**Results for crystals that contain sulfur: density, mean nearest-neighbour distance and formation energy**

Calculated density, mean nearest-neighbour distance and formation energy for 9 crystals that contain sulfur are tabulated here. Method: PBE+D3(BJ), program: Quantum ESPRESSO. The mean atomic mass is not a calculated result. It follows from the formula.

```json
[
  {"crystal": "SiS2 (CdI2 type)", "density (g/cm³)": 2.9, "mean nearest-neighbour distance (Å)": 2.304, "mean atomic mass (u)": 30.74, "formation energy (eV/atom)": -0.727},
  {"crystal": "Al4TeSe2S (R3m)", "density (g/cm³)": 3.5, "mean nearest-neighbour distance (Å)": 2.472, "mean atomic mass (u)": 53.19, "formation energy (eV/atom)": -0.589},
  {"crystal": "SnS2 (Fd-3m)", "density (g/cm³)": 4.4, "mean nearest-neighbour distance (Å)": 2.581, "mean atomic mass (u)": 60.94, "formation energy (eV/atom)": -0.526},
  {"crystal": "GaInSeS (P-6m2)", "density (g/cm³)": 4.9, "mean nearest-neighbour distance (Å)": 2.508, "mean atomic mass (u)": 73.89, "formation energy (eV/atom)": -0.552},
  {"crystal": "In8Se7S (P3m1)", "density (g/cm³)": 5.4, "mean nearest-neighbour distance (Å)": 2.648, "mean atomic mass (u)": 93.96, "formation energy (eV/atom)": -0.483},
  {"crystal": "BiSbS3 (Cm)", "density (g/cm³)": 5.9, "mean nearest-neighbour distance (Å)": 2.581, "mean atomic mass (u)": 85.38, "formation energy (eV/atom)": -0.382},
  {"crystal": "Bi2Sb2Se5S (C2/m)", "density (g/cm³)": 6.8, "mean nearest-neighbour distance (Å)": 2.831, "mean atomic mass (u)": 108.84, "formation energy (eV/atom)": -0.346},
  {"crystal": "Bi2Sb2Te2Se3S (R3m)", "density (g/cm³)": 6.9, "mean nearest-neighbour distance (Å)": 2.853, "mean atomic mass (u)": 118.57, "formation energy (eV/atom)": -0.253},
  {"crystal": "HgS (NiAs type)", "density (g/cm³)": 9.1, "mean nearest-neighbour distance (Å)": 2.768, "mean atomic mass (u)": 116.33, "formation energy (eV/atom)": -0.038}
]
```

The density and the formation energy tend to rise together, with some exceptions. The comparison between GaInSeS and SnS2 breaks the pattern. The density is 4.9 g/cm³ for GaInSeS and 4.4 g/cm³ for SnS2, but the formation energy of GaInSeS, -0.552 eV/atom, is lower than the -0.526 eV/atom found for SnS2. HgS has the highest formation energy (-0.038 eV/atom), SiS2 the lowest (-0.727 eV/atom).